# Point defects in crystals that contain tellurium: outward shift of the neighbours and maximum shift of a host atom

For 6 point defects in crystals that contain tellurium, the outward shift of the neighbours and maximum shift of a host atom were computed at the Stillinger-Weber level in LAMMPS and are listed here.

```
crystal     crystal structure                                             defect  mean outward shift of neighbours (Å)  max. shift of a host atom (Å)
Zn5Te3Se2                 R3m         Zn vacancy (site 1 of 5), cell of 29 atoms                                  0.10                          0.144
ZnCdHg2Te4                I-4  Zn-on-Hg antisite (site 2 of 2), cell of 32 atoms                                 -0.11                          0.109
ZnCd3Te2S2               Cmm2         Cd vacancy (site 1 of 2), cell of 31 atoms                                 -0.12                          0.410
Zn3TeSeS                 P3m1                 Te-on-S antisite, cell of 24 atoms                                  0.19                          0.207
Zn2TeS                   P3m1  Te-on-Zn antisite (site 6 of 6), cell of 36 atoms                                  0.23                          0.273
Zn3Te2Se                 P3m1  Te-on-Se antisite (site 2 of 2), cell of 36 atoms                                  0.13                          0.170
```

No clear trend linked the maximum shift of a host atom to the outward shift of the neighbours in this set of crystals. The outward shift of the neighbours ranged from -0.12 Å for the Cd vacancy in ZnCd3Te2S2 to 0.23 Å for the Te-on-Zn antisite in Zn2TeS. The mean outward shift of the neighbours was 0.14 Å among the 3 crystals that contain selenium and 0.00 Å among the rest.